**Results for crystals of two elements: Fermi velocity, electron mean free path at 300 K and volume per atom**

The table lists the Fermi velocity, electron mean free path at 300 K and volume per atom of 12 crystals of two elements, calculated with r2SCAN in the unnamed plane-wave code.

| crystal | mean Fermi velocity (×10⁵ m/s) | electron mean free path at 300 K (nm) | volume per atom (Å³) |
|---|---|---|---|
| NbMo2 (I4/mmm) | 7.811 | 20 | 16.359 |
| VW2 (I4/mmm) | 6.897 | 20 | 14.926 |
| InAg3 (P-3m1) | 11.267 | 18 | 18.887 |
| ScAu2 (I4/mmm) | 6.038 | 17 | 18.308 |
| SnAs (I4mm) | 14.003 | 13 | 24.943 |
| GaAg (WC type) | 12.168 | 9 | 16.987 |
| LaMg3 (Fm-3m) | 6.137 | 9 | 26.371 |
| LuAg (CsCl type) | 6.537 | 9 | 22.132 |
| ScH2 (fluorite) | 5.921 | 9 | 9.005 |
| Pt3Mo (I4/mmm) | 4.535 | 7 | 15.162 |
| ZrCu (P4/nmm) | 5.031 | 6 | 17.311 |
| PdPt3 (I4/mmm) | 3.227 | 5 | 15.158 |

The Fermi velocity of ScAu2 is 6.038 ×10⁵ m/s and that of LaMg3 is 6.137 ×10⁵ m/s, so the two are close in this respect. Their electron mean free path at 300 K, however, is 17 nm and 9 nm respectively. In general, a higher Fermi velocity goes with a longer electron mean free path at 300 K in this table, although the relation does not hold for every pair. One deviation is found for SnAs and VW2. The Fermi velocity is 14.003 ×10⁵ m/s for SnAs and 6.897 ×10⁵ m/s for VW2, while the electron mean free path at 300 K is 13 nm and 20 nm, so the electron mean free path at 300 K of SnAs is shorter despite its higher Fermi velocity.